Results for films with (100) faces that contain tin: density of states near the Fermi level and work function

This table gives computed density of states near the Fermi level and work function for 10 films with (100) faces that contain tin. The calculations used LDA as implemented in SIESTA. Structural relaxation preceded these calculations and used PBEsol.

```
crystal          crystal structure    film  DOS within 0.2 eV of the Fermi level (states/eV per atom)  work function (eV)
GaSn2Pb2(100)                 P2/c  18.3 Å                                                       0.39                 4.0
AuSn2(100)                    Pbca   6.9 Å                                                       0.46                 4.3
Ni3Sn(100)                    Pmmn   4.2 Å                                                       1.44                 4.8
Si4Ge2SnC3(100)              I-4m2   6.9 Å                                                       0.23                 4.7
GeSn2C(100)                 Pmn2_1   5.8 Å                                                       0.65                 4.5
SrSnP(100)                  P4/nmm   6.5 Å                                                       0.24                 3.2
ScVSn2(100)                 Pmn2_1   4.2 Å                                                       1.02                 4.3
Ag2SnTe3(100)                 Imm2   6.8 Å                                                       0.37                 5.0
CuAgSn(100)                 I4/mmm   4.1 Å                                                       0.51                 4.5
Cu3Sn(100)                    Pmmn   6.4 Å                                                       0.35                 4.8
```

The work function reaches its maximum of 5.0 eV for Ag2SnTe3(100). Its minimum, 3.2 eV, belongs to SrSnP(100). No systematic dependence of the density of states near the Fermi level on the work function appears in these data.